Effective hole mass and bulk modulus of crystals of space group I4mm

Table entries give the effective hole mass and bulk modulus for 13 crystals of space group I4mm. These values come from PBEsol calculations carried out in the unnamed code.

```
crystal      hole mass (mₑ)  bulk modulus (GPa)
BaSrCa2Sb2O             0.2               44.76
BaSr3Sb2O               0.2               40.44
Sr2Ca2BiSbO             0.2               46.95
BaSr2CaSb2O             0.2               38.02
Th4Se3SO4               0.3              133.70
YScInN3                 0.4              177.63
Th4SeS3O4               0.4              142.49
LaBiTeO2                0.5               73.63
Na2TlAgO2               0.6               39.43
Y4Cu4SeS3O4             0.7               98.92
Ac4Br3ClO4              0.7               62.90
KNa2AgO2                2.0               39.96
Cs2PtClF5               3.5               13.76
```

Knowing the bulk modulus of a crystal in this table says little about its effective hole mass. The bulk modulus hardly separates Na2TlAgO2 (39.43 GPa) from KNa2AgO2 (39.96 GPa). The effective hole mass does, with 0.6 mₑ against 2.0 mₑ.